The table below lists the electron affinity and band gap of 8 films with (110) faces, all calculated with HSE06@PBE in GPAW. The crystal structures were relaxed beforehand with PBEsol, a different method from the one used for these values.

\begin{tabular}{lrrrr}
\hline
crystal & crystal structure & film & electron affinity (eV) & band gap (eV) \\
\hline
MgS(110) & rock salt & 11.0 Å & 3.00 & 2.805 \\
KNaSe(110) & half-Heusler & 7.7 Å & 2.01 & 2.589 \\
CdS(110) & zinc blende & 14.4 Å & 4.27 & 2.350 \\
NaF(110) & rock salt & 6.6 Å & 1.18 & 6.933 \\
C(110) & diamond & 5.0 Å, H-capped & 0.92 & 3.180 \\
GaAlP2(110) & I-42d & 9.6 Å & 4.32 & 1.660 \\
MgF2(110) & rutile & 9.8 Å & 2.48 & 8.125 \\
GaAgSe2(110) & I-42d & 4.2 Å & 3.50 & 3.172 \\
\hline
\end{tabular}

- The band gap spans the range from 1.660 eV for GaAlP2(110) to 8.125 eV for MgF2(110).
- The band gap and the electron affinity broadly run against each other here. Where the band gap is larger, the electron affinity is mostly smaller.
- Compare MgF2(110) with C(110). Although MgF2(110) has a larger band gap (8.125 eV versus 3.180 eV), its electron affinity is larger (2.48 eV versus 0.92 eV).
- With nearly equal band gap (3.180 eV and 3.172 eV), C(110) and GaAgSe2(110) still end up with quite different values of the electron affinity, 0.92 eV and 3.50 eV.